## Table of mean nearest-neighbour distance, elastic constant C12 and minimum optical phonon frequency for crystals of four elements

The following data cover 16 crystals of four elements. Their mean nearest-neighbour distance, elastic constant C12 and minimum optical phonon frequency were calculated with PET-OMat-S, using UPET 0.3.1. The mean atomic mass is not a calculated result but follows from the formula.

| crystal | structure | mean nearest-neighbour distance (Å) | C12 (GPa) | min. optical phonon at Γ (cm⁻¹) | mean atomic mass (u) |
|---|---|---|---|---|---|
| ScGaB2N4 | P-42m | 1.745 | 161.4 | 190.87 | 24.04 |
| NiPd2PtSi2 | P3m1 | 2.417 | 152.6 | 92.55 | 87.13 |
| Y2Sc2InN5 | R-3m | 2.338 | 102.1 | 81.10 | 45.26 |
| TiNbAl2Co4 | P-4m2 | 2.517 | 203.0 | 78.05 | 53.81 |
| NaBiSeS | R3m | 2.912 | 23.1 | 75.12 | 85.75 |
| NaScNi4Si2 | P-6m2 | 2.441 | 80.2 | 71.47 | 44.86 |
| TiZn2Ni2Au | P4mm | 2.572 | 140.2 | 66.59 | 82.16 |
| AlPd6BBi | P-6 | 2.429 | 119.3 | 56.28 | 98.37 |
| MgCuPBr | P4/mmm | 2.588 | 89.6 | 50.80 | 49.68 |
| NbMn2AlS6 | R3 | 2.407 | 62.4 | 50.23 | 42.21 |
| Mg2Zn2SeS3 | P3m1 | 2.408 | 45.4 | 44.14 | 44.32 |
| Ga4SbAsP2 | R3m | 2.438 | 32.7 | 42.01 | 67.19 |
| LiNd2AgBi4 | P-4m2 | 3.117 | 38.8 | 39.30 | 154.90 |
| AlGaSbN | R3m | 2.145 | 54.7 | 35.54 | 58.12 |
| Pd3Pt2Ge2Sn3 | P3m1 | 2.640 | 83.7 | 34.61 | 121.08 |
| CdW6PbSe6 | P-6 | 2.751 | 19.7 | 32.14 | 135.46 |

- Where the elastic constant C12 is higher, the minimum optical phonon frequency is generally higher too.
- Compare Pd3Pt2Ge2Sn3 with NaBiSeS: the elastic constant C12 is 83.7 GPa for Pd3Pt2Ge2Sn3 and 23.1 GPa for NaBiSeS, so higher for Pd3Pt2Ge2Sn3, whereas the minimum optical phonon frequency of Pd3Pt2Ge2Sn3, 34.61 cm⁻¹, is lower than that of NaBiSeS, 75.12 cm⁻¹.
- For the 3 crystals that contain selenium, the elastic constant C12 averages 29.4 GPa. The remaining entries average 101.6 GPa.